Computed mean nearest-neighbour distance and density of crystals that contain cadmium

Here are 18 crystals that contain cadmium with their mean nearest-neighbour distance and density, calculated with HSE06 using the unnamed code. Only the mean atomic mass is not a result of the calculations, since it follows from the formula.

```
crystal      structure  mean atomic mass (u)  mean nearest-neighbour distance (Å)  density (g/cm³)
Mg5CdS6             Cm                    36                                 2.46            2.550
CdSiO3             R-3                    38                                 1.86            6.068
La2MnCdO6          R-3                    54                                 2.03            6.987
Cd2SnO4           Pbam                    58                                 2.12            7.633
CdO          rock salt                    64                                 2.35            8.185
MgCd5S6             Cm                    65                                 2.51            4.312
LiAlCd2Se4       I-42m                    72                                 2.49            4.579
Cd3HgO4          Pm-3m                    75                                 2.37            9.354
Be4CdTe5         I-4m2                    79                                 2.49            5.309
Cd5PbS6           C2/m                    80                                 2.68            6.258
Mg3CdTe4         P-43m                    87                                 2.80            4.231
Al2CdTe4         P-42m                    97                                 2.67            4.888
MgCdTe2          P-6m2                    98                                 3.00            5.968
CdCu2GeTe4       I-42m                   103                                 2.63            5.907
Cd5Te2Se3          R3m                   105                                 2.69            5.566
CdAg2SnTe3S         Cm                   108                                 2.62            5.679
Sr2CdPt            R3m                   121                                 3.02            5.447
CdAu2SnTe4       I-42m                   142                                 2.76            7.092
```

Crystals with a larger mean nearest-neighbour distance mostly have a higher mean atomic mass as well, though not in every case. Against this, Mg3CdTe4 has a larger mean nearest-neighbour distance than CdAg2SnTe3S (2.80 Å against 2.62 Å), while its mean atomic mass is lower: 87 u against 108 u. Sr2CdPt has the largest mean nearest-neighbour distance in the table, at 3.02 Å, and CdSiO3 the smallest, at 1.86 Å. Although Mg3CdTe4 and CdAu2SnTe4 are nearly matched in mean nearest-neighbour distance (2.80 Å and 2.76 Å), their mean atomic mass is quite different, 87 u for Mg3CdTe4 and 142 u for CdAu2SnTe4.